**Crystals that contain nitrogen compared by elastic constant C44, elastic constant C33, transverse speed of sound and longitudinal speed of sound**

Here are 14 crystals that contain nitrogen, with their elastic constant C44, elastic constant C33, transverse speed of sound and longitudinal speed of sound as calculated with MACE-MPA-0 using MACE.

```
crystal	C44 (GPa)	C33 (GPa)	transverse speed of sound (km/s)	longitudinal speed of sound (km/s)
VMo2N3 (P-6m2)	161.48	712	4.56	8.542
ZrHf3CN3 (I4mm)	146.24	538	3.77	6.572
Ti3CrW2N6 (P-6)	88.66	532	2.66	6.243
HfTiN2 (P4/mmm)	108.72	518	3.74	6.776
HfWCN (P3m1)	42.27	489	2.43	4.758
Sc3AlN4 (R-3m)	138.70	472	5.94	9.888
HfNbVN3 (I4mm)	65.35	466	3.36	6.773
ZrHfTaN3 (P-3m1)	135.97	378	2.95	6.044
VAlN2 (P-4m2)	48.58	238	3.24	7.269
Mn6Hg2CN (P4/mmm)	86.38	201	2.75	4.725
TiMoN (I-4m2)	86.82	174	3.39	6.585
AlFe3N4 (R3m)	35.62	166	3.04	5.910
In6As3P2N (P31m)	19.60	112	2.09	4.175
AlNO4 (I-4)	31.88	105	3.54	6.502
```

By and large, the higher the transverse speed of sound, the higher the longitudinal speed of sound. The tendency has exceptions, among them ZrHf3CN3 and VAlN2. Although the transverse speed of sound of ZrHf3CN3 is higher, at 3.77 km/s against 3.24 km/s, its longitudinal speed of sound is lower: 6.572 km/s against 7.269 km/s. Also at odds with the tendency are AlFe3N4 and Ti3CrW2N6. Of the two, AlFe3N4 has the higher transverse speed of sound, at 3.04 km/s against 2.66 km/s for Ti3CrW2N6, and yet its longitudinal speed of sound of 5.910 km/s is lower than the 6.243 km/s of Ti3CrW2N6.